## Formation energy and Fermi velocity of crystals of space group P4/mmm

This entry gives formation energy and Fermi velocity for 6 crystals of space group P4/mmm. The values come from rVV10 calculations in VASP 6.6.1. Mean atomic mass does not depend on the calculations. The formula fixes it.

```
crystal,mean atomic mass (u),formation energy (eV/atom),mean Fermi velocity (×10⁵ m/s)
Hg2SeS,128,-0.0381,5.29
CdPbSe2,119,-0.4806,5.73
CdSnSe2,97,-0.4656,7.03
InAuO2,86,-0.4012,2.51
ScAuO2,68,-1.5872,2.47
AlAuO2,64,-1.2893,1.92
```

Mean atomic mass and Fermi velocity tend to rise together. Where the mean atomic mass is higher, the Fermi velocity is mostly higher. Hg2SeS goes against this: its mean atomic mass is higher than that of CdSnSe2 (128 u against 97 u), yet its Fermi velocity is lower (5.29 ×10⁵ m/s against 7.03 ×10⁵ m/s).